Here we look at 13 crystals with the antifluorite structure. For each one, the table gives the shear modulus, lattice parameter a, bulk modulus and transverse speed of sound as calculated with PET-OMat-S using UPET 0.3.1.

\begin{tabular}{lrrrr}
\hline
crystal & shear modulus (GPa) & a (Å) & bulk modulus (GPa) & transverse speed of sound (km/s) \\
\hline
Mg2Pb & 21 & 6.91 & 32 & 2.00 \\
Ca2Ge & 22 & 7.21 & 33 & 2.85 \\
Mg2Sn & 18 & 6.81 & 38 & 2.29 \\
Li2S & 33 & 5.70 & 41 & 4.45 \\
In2Au & 23 & 6.65 & 49 & 1.55 \\
In2Ni & 30 & 6.23 & 74 & 1.95 \\
Ga2Au & 18 & 6.20 & 82 & 1.40 \\
In2Pt & 23 & 6.47 & 87 & 1.47 \\
Ga2Pt & 20 & 6.02 & 93 & 1.39 \\
Al2Co & 44 & 5.66 & 117 & 3.27 \\
Pd2Si & 35 & 5.73 & 157 & 2.03 \\
Ru2P & 55 & 5.54 & 232 & 2.47 \\
Ir2P & 78 & 5.59 & 272 & 2.22 \\
\hline
\end{tabular}

The highest bulk modulus belongs to Ir2P, at 272 GPa. At the other end sits Mg2Pb, whose bulk modulus of 32 GPa is the lowest in the table. Next, compare lattice parameter a and bulk modulus. In this table, a larger lattice parameter a usually goes along with a lower bulk modulus.

Exceptions do occur, such as In2Pt compared with Li2S. With 6.47 Å against 5.70 Å, In2Pt has the larger lattice parameter a, but its bulk modulus (87 GPa) is higher than that of Li2S (41 GPa). Compare Li2S and Pd2Si: their lattice parameter a is nearly the same (5.70 Å and 5.73 Å), but their bulk modulus differs clearly (41 GPa and 157 GPa).